### Data set: Young's modulus, bulk modulus and density of crystals of three elements

The table below gives calculated Young's modulus, bulk modulus and density for 13 crystals of three elements, obtained with PBE as implemented in the unnamed code. Unlike the other columns, the mean atomic mass comes straight from the composition and involves no calculation of the crystal.

| crystal | structure | Young's modulus (GPa) | bulk modulus (GPa) | mean atomic mass (u) | density (g/cm³) |
|---|---|---|---|---|---|
| YInN2 | P4/nmm | 243 | 154 | 57.9 | 6.9 |
| Si2GeSn | Pmm2 | 105 | 63 | 61.9 | 4.2 |
| ZrSnS4 | Imma | 55 | 36 | 56.4 | 3.8 |
| Zn3CdO4 | Pm-3m | 143 | 151 | 46.6 | 6.9 |
| GeSn2C | P-4m2 | 93 | 69 | 80.5 | 5.9 |
| SnSeS | R3m | 54 | 34 | 76.6 | 4.8 |
| CeSnO4 | I4_1/amd | 92 | 134 | 53.8 | 5.8 |
| InAgO2 | R-3m | 85 | 108 | 63.7 | 6.9 |
| Si3Ge4Sn | P-43m | 113 | 64 | 61.7 | 4.3 |
| Sc3InO6 | R-3 | 192 | 168 | 34.6 | 4.7 |
| NiIrSi2 | Pmc2_1 | 207 | 187 | 76.8 | 9.5 |
| ZrZnF6 | Fm-3m | 78 | 79 | 33.8 | 3.3 |
| Si2GeO6 | C2 | 82 | 37 | 25.0 | 3.0 |

- In most cases, the entries with a higher bulk modulus are also those with a higher density.
- One counter-example is ZrZnF6, whose bulk modulus of 79 GPa is higher than the 34 GPa of SnSeS. Even so, its density is lower, at 3.3 g/cm³ compared with 4.8 g/cm³.
- Across the set, density ranges from 3.0 g/cm³ for Si2GeO6 to 9.5 g/cm³ for NiIrSi2.